**The density of states near the Fermi level and work function of films with (001) faces**

Calculated density of states near the Fermi level and work function are given for 12 films with (001) faces. The calculations were done with PBE in the unnamed plane-wave code.

| crystal | crystal structure | film | DOS within 0.2 eV of the Fermi level (states/eV per atom) | work function (eV) |
|---|---|---|---|---|
| NbC(001) | rock salt | 13.4 Å | 0.34 | 3.71 |
| MnCr2Te6(001) | – | 8 Å, Cr at the surface | 0.53 | 4.86 |
| Cu2Sb(001) | P4/nmm | 12.3 Å | 0.40 | 4.51 |
| HfNbO4(001) | I4_1/a | 7.8 Å | 0.86 | 3.63 |
| Ti2N(001) | rutile | 6.1 Å | 1.07 | 3.15 |
| In2Ni3Bi2(001) | C2/m | 15.7 Å | 0.53 | 3.89 |
| Mn2Fe5Ni7(001) | – | 9 Å, Mn at the surface | 1.02 | 4.07 |
| Cd2Ni3Sn2(001) | C2/m | 14.7 Å | 0.68 | 4.21 |
| AlCu(001) | – | 13 Å, Cu at the surface | 0.26 | 4.43 |
| Ni3Sn2(001) | Pnma | 12.3 Å | 0.67 | 4.57 |
| W2Mo5(001) | C2/m | 15.7 Å | 0.72 | 3.83 |
| IrRu2(001) | C2/m | 18.7 Å | 1.02 | 5.05 |

Between work function and density of states near the Fermi level, no clear connection appears in this table. The density of states near the Fermi level ranges from 0.26 states/eV per atom for AlCu(001) to 1.07 states/eV per atom for Ti2N(001).